This table reports calculated surface energy, ionisation energy and band gap for 12 films that contain potassium. The calculations used PBE in VASP 6.6.1.

| crystal | crystal structure | film | surface energy (J/m²) | ionisation energy (eV) | band gap (eV) |
|---|---|---|---|---|---|
| KYF4(11-20) | R-3m | 6.0 Å | 0.32 | 8.206 | 6.2 |
| Rb2KScH6(110) | Fm-3m | 13.0 Å | 0.26 | 4.630 | 2.7 |
| CsKSnCl6(110) | F-43m | 7.4 Å | 0.06 | 7.182 | 2.8 |
| K2PtCl6(111) | Fm-3m | 11.5 Å | 0.06 | 6.699 | 2.0 |
| KBiO3(11-20) | R-3c | 6.0 Å | 0.47 | 5.676 | 0.2 |
| RbKGeF6(11-20) | P3m1 | 5.9 Å | 0.28 | 7.491 | 5.5 |
| KInS2(11-20) | R-3m | 5.9 Å | 0.33 | 4.566 | 1.7 |
| KYC4(010) | C2/m | 7.7 Å | 0.53 | 5.709 | 2.7 |
| K2SiF6(110) | Fm-3m | 8.8 Å | 0.18 | 8.282 | 6.6 |
| KBrO3(11-20) | R3m | 18.1 Å | 0.12 | 6.388 | 4.1 |
| KMgAs(100) | P4/nmm | 11.4 Å | 0.51 | 3.635 | 0.8 |
| K2Au2GeSe4(010) | Fddd | 14.0 Å | 0.15 | 5.165 | 1.4 |

In most cases, the band gap is larger where the ionisation energy is higher. KBiO3(11-20) and KInS2(11-20) depart from this tendency. KBiO3(11-20) has the higher ionisation energy (5.676 eV against 4.566 eV), yet its band gap (0.2 eV) is smaller than that of KInS2(11-20) (1.7 eV).